# Computed mean nearest-neighbour distance and longitudinal speed of sound across crystals of the NiAs type

The table below lists the mean nearest-neighbour distance and longitudinal speed of sound of 12 crystals of the NiAs type, calculated with PBE in GPAW 26.7.0.

```
crystal	mean nearest-neighbour distance (Å)	longitudinal speed of sound (km/s)
SiC	2.044	10.8
AlN	2.055	11.0
ScN	2.259	8.9
YN	2.470	6.8
FeSe	2.533	4.3
NbP	2.545	7.2
TiAs	2.611	5.9
TaAs	2.636	5.0
SiGe	2.644	4.9
GeSn	2.925	3.3
GeTe	3.020	3.8
InTe	3.150	3.2
```

By and large, longitudinal speed of sound decreases as mean nearest-neighbour distance increases across these crystals. One exception: TiAs has the larger mean nearest-neighbour distance (2.611 Å against 2.533 Å for FeSe), yet its longitudinal speed of sound (5.9 km/s) is higher than that of FeSe (4.3 km/s). Longitudinal speed of sound ranges from 3.2 km/s for InTe up to 11.0 km/s for AlN. Splitting the table, the 3 crystals that contain nitrogen average 8.9 km/s in longitudinal speed of sound, while the remaining ones average 5.4 km/s.